The table below lists the maximum atomic spin moment and volume per atom of 6 crystals of space group P6_3/mmc, as calculated with PBE in VASP.

```
crystal    max. spin moment of an atom (μB)  volume per atom (Å³)
Mn9Ru3ReB                              3.15                  13.8
La3Fe7Si2                              2.27                  16.3
Zr9Mn3NiW                              0.00                  19.0
Sc3Zr2Co                               0.00                  20.9
Sc4CrB3                                3.73                  16.7
VMnCu3Sb4                              1.86                  18.3
```

Where the maximum atomic spin moment is larger, the volume per atom is usually smaller. One departure from the trend concerns Sc4CrB3 and Mn9Ru3ReB. With a maximum atomic spin moment of 3.73 μB, Sc4CrB3 lies above Mn9Ru3ReB at 3.15 μB, but its volume per atom, 16.7 Å³, is larger than that of Mn9Ru3ReB, 13.8 Å³.

With PBE, calculated volumes tend to be slightly larger than measured values. The densities are correspondingly slightly too low.